**Crystals that contain magnesium compared by effective hole mass and density**

For 12 crystals that contain magnesium, the effective hole mass and density were calculated with PBEsol, using Quantum ESPRESSO, and the results are collected in the following table.

```json
[
  {"crystal": "Mg2C (antifluorite)", "hole mass (mₑ)": 0.34, "density (g/cm³)": 2.528},
  {"crystal": "MgCdGe2O6 (R3)", "hole mass (mₑ)": 2.13, "density (g/cm³)": 5.951},
  {"crystal": "Mg3Cd2O5 (I4/mmm)", "hole mass (mₑ)": 0.66, "density (g/cm³)": 5.633},
  {"crystal": "MgCd3O4 (Cmc2_1)", "hole mass (mₑ)": 0.35, "density (g/cm³)": 5.903},
  {"crystal": "MgZn8CdSe10 (Pm)", "hole mass (mₑ)": 0.26, "density (g/cm³)": 5.185},
  {"crystal": "MgZrAl2O6 (P4/mmm)", "hole mass (mₑ)": 0.87, "density (g/cm³)": 4.625},
  {"crystal": "MgZn2CdO4 (R3m)", "hole mass (mₑ)": 0.43, "density (g/cm³)": 5.370},
  {"crystal": "Mg3ZnSi2O8 (R-3m)", "hole mass (mₑ)": 1.37, "density (g/cm³)": 4.026},
  {"crystal": "MgZnO2 (Pm)", "hole mass (mₑ)": 0.91, "density (g/cm³)": 4.270},
  {"crystal": "Mg3Se2S (Cmc2_1)", "hole mass (mₑ)": 0.55, "density (g/cm³)": 2.925},
  {"crystal": "MgCd2HgS4 (I-42m)", "hole mass (mₑ)": 0.39, "density (g/cm³)": 4.928},
  {"crystal": "BaSrMg4Sb4 (C2/m)", "hole mass (mₑ)": 0.22, "density (g/cm³)": 4.383}
]
```

Comparing the density with the effective hole mass across the table reveals no consistent pattern.